The table lists band gaps for 7 crystals that contain scandium, calculated with PBE in Quantum ESPRESSO 7.5. The geometries of the crystals come from an earlier relaxation with r2SCAN+D3(BJ). The mean atomic mass in the table comes from the formula of each crystal rather than from the calculations.

| crystal | structure | band gap (eV) | mean atomic mass (u) |
|---|---|---|---|
| ScSbTe2Se | P2_1/m | 0.78 | 100.18 |
| ScSbTeSe2 | R3m | 0.71 | 90.45 |
| Sc4Sb3AsTe4Se8 | R3m | 0.49 | 88.11 |
| Sc2SbAsTe2Se4 | Pm | 0.39 | 85.77 |
| Sc4SbAs3Te4Se8 | R3m | 0.35 | 83.43 |
| ScAsTeSe2 | R3m | 0.34 | 81.08 |
| Sc8TeSe3 | P3m1 | 0.00 | 60.35 |

The largest band gap in the table belongs to ScSbTe2Se (0.78 eV), the smallest to Sc8TeSe3 (0.00 eV). Sorted by band gap, the crystals fall in exactly the same order as when sorted by mean atomic mass, without exception.